We calculated maximum gap near the Fermi level and outward shift of the neighbours for 9 point defects in crystals that contain oxygen. The method was PBE. The program was VASP 6.6.1. The results are listed below.

```
crystal	crystal structure	defect	max. gap near the Fermi level (eV)	mean outward shift of neighbours (Å)
Cs2TiGe3O9	P6_3/m	Ge vacancy, cell of 29 atoms	1.76	0.28
Be4TeO7	F-43m	O vacancy (4-fold site), cell of 47 atoms	2.31	-0.03
Mg5CdO6	C2/m	Cd-on-Mg antisite (site 2 of 3), cell of 36 atoms	2.50	0.12
Ba2TiO4	I4/mmm	Ti vacancy, cell of 34 atoms	2.64	0.27
TiPbSO2	P4mm	Ti-on-Pb antisite, cell of 30 atoms	1.35	-0.12
WO3	ReO3 type	O vacancy, cell of 31 atoms	0.63	0.10
Zr2HfTiO8	Cmm2	Ti-on-Zr antisite (site 1 of 2), cell of 24 atoms	2.46	-0.08
Al2GaInO6	Cm	O vacancy (next to 2 Al, 1 Ga and 1 In), cell of 29 atoms	2.35	-0.03
BaTiO3	P4mm	Ba vacancy, cell of 29 atoms	2.03	0.04
```

The outward shift of the neighbours ranges from -0.12 Å for the Ti-on-Pb antisite in TiPbSO2 to 0.28 Å for the Ge vacancy in Cs2TiGe3O9. No clear trend links maximum gap near the Fermi level and outward shift of the neighbours in these data. The Cd-on-Mg antisite in Mg5CdO6 and the Ti-on-Zr antisite in Zr2HfTiO8 share almost the same maximum gap near the Fermi level: 2.50 eV against 2.46 eV. Their outward shift of the neighbours differs clearly: 0.12 Å against -0.08 Å.